For 9 crystals that contain selenium I calculated the minimum direct gaps with optB88-vdW, using VASP 6.6.1, and collected the results in the table below. Before these calculations, the structures had been relaxed with a different method, r2SCAN+rVV10. Unlike the other columns, the mean atomic mass is simply worked out from the formula.

```
crystal       structure  minimum direct gap (eV)  mean atomic mass (u)
BiSb3Te2Se4          Cm                      0.4                   115
W2Te3Se            P3m1                      0.8                   138
Sc3BiTe2Se4          Cm                      0.9                    91
Sn3Sb6Te11Se         Cm                      0.3                   122
GeSnSeS          P2_1/m                      1.0                    76
Sn3Bi6Te11Se         Cm                      0.5                   147
Mo2Te3Se           P3m1                      0.8                   109
WMo3Te7Se          P3m1                      0.8                   120
Ge2SeS               Pm                      1.0                    64
```

On the whole, minimum direct gap and mean atomic mass move in opposite directions here. Where the minimum direct gap is larger, the mean atomic mass is usually lower. W2Te3Se and BiSb3Te2Se4 go against the trend. The minimum direct gap is larger for W2Te3Se (0.8 eV versus 0.4 eV), but the mean atomic mass of W2Te3Se (138 u) is higher than that of BiSb3Te2Se4 (115 u).